### Computed volume per atom, shear modulus, bulk modulus and formation energy of crystals that contain tantalum

We ran PET-MAD-S 1.6 calculations in UPET 0.3.1 on 18 crystals that contain tantalum, and the table shows the resulting volume per atom, shear modulus, bulk modulus and formation energy.

| crystal | volume per atom (Å³) | shear modulus (GPa) | bulk modulus (GPa) | formation energy (eV/atom) |
|---|---|---|---|---|
| Zr2Ta (P3m1) | 21.07 | 14.8 | 105 | 0.1418 |
| Ta2Si2Ge3C (Cmm2) | 16.56 | 14.8 | 93 | 0.2656 |
| Ta3Nb (Fm-3m) | 18.18 | 27.4 | 127 | -0.0020 |
| TaSi5Ge4C2 (Pm) | 16.32 | 57.7 | 101 | 0.2629 |
| Zr2TaAu (Ama2) | 19.70 | 59.9 | 131 | -0.2353 |
| Hf3TaC4 (P-43m) | 15.36 | 68.4 | 171 | -0.4874 |
| TaNbW2 (C2/m) | 16.93 | 70.4 | 180 | -0.0505 |
| TaWMo2C4 (P-6m2) | 12.26 | 75.5 | 262 | -0.1384 |
| Ta3Mo5 (Pmmm) | 16.49 | 82.1 | 176 | -0.1099 |
| TaAsP (Cm) | 16.98 | 88.2 | 136 | -0.6227 |
| TaW2Mo2 (Cm) | 16.21 | 100.4 | 203 | -0.0756 |
| Ta3Nb3CN2 (P3) | 13.56 | 101.9 | 227 | -0.9382 |
| TaNb6P7 (P-6m2) | 15.93 | 112.1 | 170 | -1.1015 |
| Hf2Ta2WC5 (Imm2) | 11.38 | 120.0 | 258 | -0.7192 |
| Ta4C3N (Fmm2) | 11.30 | 131.7 | 235 | -0.5923 |
| Ta3NbC4 (Pmmm) | 11.14 | 135.5 | 247 | -0.7276 |
| HfTa2C3 (Immm) | 11.48 | 145.6 | 246 | -0.8783 |
| TaNb4C2N3 (Pm) | 11.14 | 180.7 | 262 | -1.0276 |

The formation energy ranges from -1.1015 eV/atom for TaNb6P7 up to 0.2656 eV/atom for Ta2Si2Ge3C. On the whole, the shear modulus runs against the formation energy: where the formation energy is higher, the shear modulus tends to be lower.

The tendency does not hold for TaW2Mo2 and Hf3TaC4. Although the formation energy of TaW2Mo2 is higher (-0.0756 eV/atom against -0.4874 eV/atom), its shear modulus is higher than that of Hf3TaC4 (100.4 GPa against 68.4 GPa). A further exception is found in Ta4C3N and Ta3Nb3CN2, where Ta4C3N has the higher formation energy of the two (-0.5923 eV/atom versus -0.9382 eV/atom) while its shear modulus (131.7 GPa) is higher than that of Ta3Nb3CN2 (101.9 GPa). For the 3 crystals that contain nitrogen, the formation energy averages -0.8527 eV/atom, whereas the other crystals come to -0.2985 eV/atom on average.